Here are calculated volume per atom and formation energy for 8 crystals of space group I4/mmm that contain silicon. The calculations were done with PBE in VASP 6.6.1. The mean atomic mass is not a calculated result. It follows from the formula.

| crystal | volume per atom (Å³) | mean atomic mass (u) | formation energy (eV/atom) |
|---|---|---|---|
| Zr4Cr4Si7 | 15.02 | 51.30 | -0.64 |
| TmFe2Si2 | 14.92 | 67.36 | -0.58 |
| ZrCo2Si6 | 14.87 | 41.96 | -0.42 |
| HfCo2Si2 | 13.35 | 70.51 | -0.76 |
| Nb4Co4Si7 | 13.17 | 53.60 | -0.69 |
| Ta4Co4Si7 | 13.05 | 77.08 | -0.63 |
| V4Fe4Si7 | 12.24 | 41.58 | -0.48 |
| V4Co4Si7 | 12.09 | 42.41 | -0.56 |

- Formation energy ranges from -0.76 eV/atom for HfCo2Si2 up to -0.42 eV/atom for ZrCo2Si6.
- Crystals with a higher mean atomic mass mostly have a lower formation energy, though not in every case.
- TmFe2Si2 does not fit the trend. Compared with Zr4Cr4Si7, its mean atomic mass is higher (67.36 u against 51.30 u), while its formation energy is higher (-0.58 eV/atom against -0.64 eV/atom).
- I also found Ta4Co4Si7 and Nb4Co4Si7 going against it. With 77.08 u against 53.60 u, Ta4Co4Si7 has a higher mean atomic mass than Nb4Co4Si7, while its formation energy of -0.63 eV/atom is higher than that of Nb4Co4Si7, which is -0.69 eV/atom.
- Down the group there is no simple trend in formation energy: V4Co4Si7 -0.56 eV/atom, Nb4Co4Si7 -0.69 eV/atom, Ta4Co4Si7 -0.63 eV/atom.